### Computed distance to the site's neighbours, density of states near the Fermi level, substitution energy and change in volume per atom for a set of point defects in crystals that contain tungsten

Using VASP 6.6.1 with rev-vdW-DF2, I calculated the distance to the site's neighbours, density of states near the Fermi level, substitution energy and change in volume per atom of 8 point defects in crystals that contain tungsten, and these are the values.

\begin{tabular}{lrrrrrr}
\hline
crystal & crystal structure & defect & mean distance to neighbours (Å) & DOS within 0.4 eV of the Fermi level (states/eV per atom) & substitution energy (eV) & change in volume (\%) \\
\hline
Nb2WMoSe8 & Pmm2 & Cl-doped, cell of 24 atoms & 2.566 & 0.34 & -1.181 & -0.478 \\
NbW3SeS7 & P3m1 & Br-doped, cell of 48 atoms & 2.645 & 0.17 & -0.827 & 0.115 \\
TaWSe4 & P-6m2 & Mo-doped, cell of 24 atoms & 2.559 & 0.39 & -0.414 & -0.046 \\
NbWSe2S2 & P-6m2 & P-doped, cell of 24 atoms & 2.453 & 0.49 & 1.623 & -0.528 \\
NbWTe4 & P-6m2 & Al-doped, cell of 24 atoms & 2.851 & 0.46 & 1.992 & 1.336 \\
TaWTeSe3 & P3m1 & Ga-doped, cell of 24 atoms & 2.757 & 0.54 & 2.301 & 2.765 \\
TaWMo2Se8 & P-6m2 & Bi-doped, cell of 36 atoms & 2.845 & 0.31 & 4.184 & 3.065 \\
TaWTeS3 & P3m1 & Sb-doped, cell of 24 atoms & 2.651 & 0.30 & 4.224 & 3.155 \\
\hline
\end{tabular}

As a tendency, I see a higher substitution energy in the crystals whose change in volume per atom is larger. Br-doped NbW3SeS7 and P-doped NbWSe2S2 go against this. Br-doped NbW3SeS7 has the larger change in volume per atom of the two (0.115 % against -0.528 %), but its substitution energy of -0.827 eV is lower than the 1.623 eV of P-doped NbWSe2S2.

At the top of the range in change in volume per atom is Sb-doped TaWTeS3 with 3.155 %, at the bottom P-doped NbWSe2S2 with -0.528 %. Averaged over the 4 crystals that contain niobium, the change in volume per atom is 0.111 %, against 2.235 % for the rest.

Each defect is neutral, and its energy assumes that atoms are exchanged with the pure elements.